Here we look at 6 crystals that contain sodium. The table shows their volume per atom and maximum zone-centre phonon frequency without LO shift. We calculated these values with PBE, using the unnamed code. One column is different from the others. The mean atomic mass comes from the formula, not from the calculations.

| crystal | structure | volume per atom (Å³) | max. phonon at Γ, no LO shift (cm⁻¹) | mean atomic mass (u) |
|---|---|---|---|---|
| NaO | P4_2/mmc | 16.6 | 392.6 | 19.49 |
| NaCa2LaTi4O12 | P-42m | 11.6 | 799.8 | 31.28 |
| NaTe2O6 | Fd-3m | 15.9 | 559.5 | 41.58 |
| Na2PtO2 | Immm | 14.1 | 526.9 | 54.61 |
| NaNdS2 | R-3m | 24.5 | 243.4 | 57.84 |
| NaAu2 | cubic Laves | 20.9 | 190.4 | 138.98 |

- Which crystal has the highest maximum zone-centre phonon frequency without LO shift? The answer is NaCa2LaTi4O12, with 799.8 cm⁻¹. The lowest maximum zone-centre phonon frequency without LO shift is found for NaAu2, with 190.4 cm⁻¹.
- Now compare the maximum zone-centre phonon frequency without LO shift with the volume per atom. Crystals with a higher maximum zone-centre phonon frequency without LO shift mostly have a smaller volume per atom. This is a tendency, not a strict rule.
- Be careful with this trend. For NaTe2O6, the maximum zone-centre phonon frequency without LO shift is 559.5 cm⁻¹ and the volume per atom is 15.9 Å³. For Na2PtO2, the maximum zone-centre phonon frequency without LO shift is 526.9 cm⁻¹ and the volume per atom is 14.1 Å³. Here the higher maximum zone-centre phonon frequency without LO shift comes with a volume per atom that is larger.